### Computed change in volume per atom, maximum gap near the Fermi level and distance to the site's neighbours of point defects in crystals that contain gallium

The following table gives the change in volume per atom, maximum gap near the Fermi level and distance to the site's neighbours of 15 point defects in crystals that contain gallium. The values are results of r2SCAN calculations carried out in the unnamed plane-wave code.

```
crystal     crystal structure                      defect  change in volume (%)  max. gap near the Fermi level (eV)  mean distance to neighbours (Å)
ZnGa2O4                spinel   B-doped, cell of 56 atoms                  −1.2                               3.128                            1.574
MgGa2O4                  Imma  Sn-doped, cell of 56 atoms                   2.0                               2.864                            2.035
LuGaO3                 P6_3cm  Sn-doped, cell of 30 atoms                   0.3                               2.677                            2.254
GaAlN2                   R-3m                    6.25% Ge                   0.7                               2.307                            2.099
Al2GaAs2P                  Cm                    16.7% Te                   1.8                               1.748                            2.675
GaN               zinc blende   P-doped, cell of 54 atoms                   2.5                               1.726                            2.188
Al4Ga3P7                  R3m  Zn-doped, cell of 42 atoms                  −0.1                               1.576                            2.366
Ga5As4P                    Cm  Ge-doped, cell of 50 atoms                   0.0                               1.157                            2.407
AlGaIn2N4                  Cm                    16.7% Si                  −0.5                               1.097                            1.788
Al4Ga3AsP6                R3m  Ge-doped, cell of 42 atoms                   0.2                               1.047                            2.405
GaCuW2O8                   P2                     12.5% N                   1.9                               1.022                            1.905
GaAs                 wurtzite  Br-doped, cell of 48 atoms                   2.0                               0.858                            2.786
Zn2GaNO2               Cmc2_1  Pb-doped, cell of 36 atoms                   3.2                               0.613                            2.217
Ga3B4P7                 I-4m2                    6.67% Ge                  −0.1                               0.607                            2.300
GaIn3Te4                I-42m  Al-doped, cell of 32 atoms                   0.2                               0.210                            2.653
```

Whether the change in volume per atom is high or low tells little about the distance to the site's neighbours of these crystals. Pb-doped Zn2GaNO2 shows the largest change in volume per atom in the table (3.2 %), B-doped ZnGa2O4 the smallest (−1.2 %).